**Defect formation energy, outward shift of the neighbours and maximum shift of a host atom in a set of tin vacancies in crystals that contain oxygen**

We calculated the defect formation energy, outward shift of the neighbours and maximum shift of a host atom of 12 tin vacancies in crystals that contain oxygen with SevenNet-l3i5 in SevenNet, and the table collects the results.

| crystal | crystal structure | defect | defect formation energy (eV) | mean outward shift of neighbours (Å) | max. shift of a host atom (Å) |
|---|---|---|---|---|---|
| SnO2 | P4_2/mnm | Sn vacancy, cell of 23 atoms | 11.8 | 0.10 | 0.120 |
| Sn3PbO8 | Cmmm | Sn vacancy (site 1 of 2), cell of 23 atoms | 11.4 | 0.07 | 0.124 |
| BaSnO3 | cubic perovskite | Sn vacancy, cell of 39 atoms | 9.4 | 0.09 | 0.126 |
| SnSiO4 | P-42_1m | Sn vacancy, cell of 23 atoms | 9.6 | 0.09 | 0.130 |
| GeSnO4 | Cmmm | Sn vacancy, cell of 23 atoms | 10.5 | 0.05 | 0.148 |
| SiGeSn2O8 | Immm | Sn vacancy, cell of 23 atoms | 10.0 | 0.10 | 0.157 |
| HfSn3O8 | C2/m | Sn vacancy (site 1 of 2), cell of 35 atoms | 11.4 | 0.14 | 0.251 |
| TiSnO4 | Pmn2_1 | Sn vacancy, cell of 23 atoms | 10.6 | 0.14 | 0.270 |
| SnO | – | Sn vacancy, sheet, cell of 35 atoms | −1.1 | 0.32 | 0.326 |
| MgCdSn2O6 | Cm | Sn vacancy (site 2 of 2), cell of 29 atoms | 10.1 | 0.28 | 0.423 |
| ZnCdSn2O6 | R3 | Sn vacancy (site 2 of 2), cell of 39 atoms | 9.2 | 0.30 | 0.457 |
| Si3Sn9O16 | C222 | Sn vacancy (site 2 of 3), cell of 27 atoms | 2.4 | 0.24 | 0.622 |

The largest maximum shift of a host atom belongs to the Sn vacancy in Si3Sn9O16, at 0.622 Å. The smallest belongs to the Sn vacancy in SnO2, at 0.120 Å. A larger outward shift of the neighbours tends to go with a larger maximum shift of a host atom in this table. The Sn vacancy in SnO2 and the Sn vacancy in GeSnO4 go against this tendency: the Sn vacancy in SnO2 has the larger outward shift of the neighbours (0.10 Å against 0.05 Å), yet its maximum shift of a host atom, 0.120 Å, is smaller than that of the Sn vacancy in GeSnO4, 0.148 Å. Each defect energy is for a neutral defect, with the pure elements as the source and sink of atoms.